The table holds calculated substitution energy and change in volume per atom. It covers 7 point defects in crystals that contain indium. The method is PET-OMAD-S, and the program is UPET.

| crystal | crystal structure | defect | substitution energy (eV) | change in volume (%) |
|---|---|---|---|---|
| Al2In | CdI2 type | Ga-doped, cell of 27 atoms | -0.1 | 0.511 |
| InCuSe2 | I-42d | Rh-doped, cell of 32 atoms | 1.7 | -2.375 |
| AlInAsP | Pmm2 | Si-doped, cell of 32 atoms | 1.7 | 0.762 |
| Al3Ga2InN6 | Cm | Mg-doped, cell of 24 atoms | 1.0 | 1.459 |
| Sc6AlInC2 | P4/mmm | W-doped, cell of 30 atoms | 1.6 | -2.005 |
| In3Sb2P | P3m1 | Hg-doped, cell of 24 atoms | 0.7 | -0.540 |
| Ga2InN3 | P3m1 | Ge-doped, cell of 36 atoms | -1.0 | -1.699 |

The changes in volume per atom and the substitution energies in this table are not clearly related. Only neutral defects are included. The reservoir for exchanged atoms is the pure elements.